# The minimum direct gaps of crystals of space group P2_1

In the following table I have gathered the minimum direct gaps of 7 crystals of space group P2_1, which were obtained from LAK calculations carried out in VASP 6.6.1. These calculations start from crystal structures which had been relaxed with PBEsol beforehand. While the other values come from the calculations, the mean atomic mass is fixed by the formula of each crystal.

| crystal | mean atomic mass (u) | minimum direct gap (eV) |
|---|---|---|
| Ge5Sn | 80.3 | 0.71 |
| CrWO6 | 41.5 | 1.56 |
| TiGeO4 | 30.7 | 4.67 |
| ZrHfO4 | 55.6 | 4.85 |
| MgZnSi2N4 | 25.2 | 4.98 |
| SiGeO4 | 27.5 | 5.12 |
| SiCO4 | 17.3 | 7.20 |

Crystals with a larger minimum direct gap tend to have a lower mean atomic mass, although this is a general tendency and not a strict rule. One exception can be seen when comparing ZrHfO4 with CrWO6. Although ZrHfO4 has the larger minimum direct gap (4.85 eV against 1.56 eV), its mean atomic mass of 55.6 u is higher than that of CrWO6, which is 41.5 u.